**Computed lattice parameter c and formation energy for a set of crystals of space group P4/nmm that contain phosphorus**

In the table, 6 crystals of space group P4/nmm that contain phosphorus are listed together with their lattice parameter c and formation energy, obtained from r2SCAN calculations performed in GPAW.

```
crystal,c (Å),formation energy (eV/atom)
SrSbP,8.81,-0.829
SrSnP,8.98,-0.877
MgAgP,6.78,-0.337
MgCuP,6.15,-0.493
SrAlP,8.88,-0.763
MgAuP,6.49,-0.268
```

The lattice parameters c range from 6.15 Å for MgCuP to 8.98 Å for SrSnP. When the crystals are compared in pairs, the one with the larger lattice parameter c usually has the lower formation energy. Compare MgAgP and MgCuP: the lattice parameter c is larger for MgAgP (6.78 Å against 6.15 Å), whereas the formation energy of MgAgP is higher (-0.337 eV/atom against -0.493 eV/atom). This does not follow the tendency. A mean lattice parameter c of 6.47 Å is obtained for the 3 crystals that contain magnesium, compared with 8.89 Å for the others. No steady trend of the lattice parameter c is observed on going down the group in MgCuP 6.15 Å, MgAgP 6.78 Å, MgAuP 6.49 Å.